VASP 6.6.1 calculations with r2SCAN gave the volume per atom and effective hole mass of the 8 crystals that contain lead in the table.

| crystal | structure | volume per atom (Å³) | hole mass (mₑ) |
|---|---|---|---|
| SiPb6O8 | F-43m | 20.112 | 2.2 |
| GePbH2O4 | I-42d | 11.652 | 1.9 |
| Pb3IF5 | Cmc2_1 | 20.284 | 1.6 |
| Ti2GePbO6 | P4mm | 13.242 | 0.7 |
| ZnPbSeS | Pmm2 | 28.247 | 0.5 |
| Zn2Pb3Te4Se | C2/m | 32.290 | 0.4 |
| Mg3Zn2Pb3S8 | C2/m | 20.947 | 0.4 |
| CsPbI2Br | P4/mmm | 47.938 | 0.2 |

The effective hole mass is largest for SiPb6O8 (2.2 mₑ) and smallest for CsPbI2Br (0.2 mₑ). Crystals with a larger effective hole mass tend to have a smaller volume per atom.

An exception: SiPb6O8 has a larger effective hole mass than GePbH2O4 (2.2 mₑ against 1.9 mₑ), yet its volume per atom is larger (20.112 Å³ against 11.652 Å³). If the table is split, the 3 crystals that contain oxygen come to a mean effective hole mass of 1.6 mₑ, the rest to 0.6 mₑ.